## The band gap and surface energy of films with (11-20) faces from calculation

The table below gives the band gap and surface energy for 11 films with (11-20) faces, all of them calculated with r2SCAN in VASP.

```
crystal            crystal structure    film  band gap (eV)  surface energy (J/m²)
GeTe(11-20)                      R3m   6.3 Å          0.780                   0.37
Cs2O(11-20)                     R-3m  12.4 Å          1.084                   0.23
Al2Cu(11-20)               CdI2 type   4.3 Å          0.000                   1.23
AlP(11-20)                 NiAs type   5.4 Å          0.000                   1.13
Na2PdC2(11-20)                 P-3m1   6.7 Å          0.701                   0.51
Mg2Hg2SeS3(11-20)                R3m   6.3 Å          2.076                   0.44
MnZn4Se5(11-20)                  R3m   4.1 Å          2.031                   0.36
MgCdS2(11-20)                   P3m1   8.2 Å          2.996                   0.52
Sc4GaPt3(11-20)                 R-3m   4.6 Å          0.000                   1.24
AlGa4As5(11-20)                  R3m   8.0 Å          1.335                   0.74
RuMo(11-20)                  WC type   5.5 Å          0.000                   2.78
```

I observe a general tendency for the band gap to be smaller in crystals whose surface energy is higher, with some exceptions. I find a departure from this tendency in MgCdS2(11-20) and Cs2O(11-20). The surface energy is 0.52 J/m² for MgCdS2(11-20) and 0.23 J/m² for Cs2O(11-20), so it is higher for MgCdS2(11-20), yet the band gap of MgCdS2(11-20), 2.996 eV, is larger than the 1.084 eV of Cs2O(11-20).